## Point defects in crystals that contain zinc: change in volume per atom and maximum atomic spin moment

Calculations with r2SCAN in the unnamed code gave the change in volume per atom and maximum atomic spin moment of the 10 point defects in crystals that contain zinc in this table.

```
crystal,crystal structure,defect,change in volume (%),max. spin moment of an atom (μB)
MgZnSi2O6,R3,"Sb-doped, cell of 40 atoms",4.570,0.1
Zn4SeS3,P-43m,"In-doped, cell of 32 atoms",2.454,0.2
Zn2AlCuTe4,I-42m,"Sn-doped, cell of 40 atoms",1.756,0.1
ZnAl2O4,spinel,"Ag-doped, cell of 56 atoms",1.427,0.4
ZnS,zinc blende,"As-doped, cell of 54 atoms",1.317,0.4
Zn2SeS,P3m1,"Ga-doped, cell of 36 atoms",1.260,0.2
ZnTe,wurtzite,"Fe-doped, cell of 36 atoms",0.019,3.4
MgZnO2,P3m1,"Cu-doped, cell of 48 atoms",-0.039,0.6
TiZnO3,R3c,"Cu-doped, cell of 40 atoms",-0.057,0.7
Cu2ZnSnSe4,I-42m,"Mo-doped, cell of 40 atoms",-0.982,1.5
```

The largest change in volume per atom belongs to Sb-doped MgZnSi2O6, at 4.570 %, and the smallest change in volume per atom to Mo-doped Cu2ZnSnSe4, at -0.982 %. As a tendency, the change in volume per atom is smaller where the maximum atomic spin moment is larger. Compare Ag-doped ZnAl2O4 and Ga-doped Zn2SeS: Ag-doped ZnAl2O4 has the larger maximum atomic spin moment (0.4 μB, 0.2 μB), but the larger change in volume per atom (1.427 %, 1.260 %).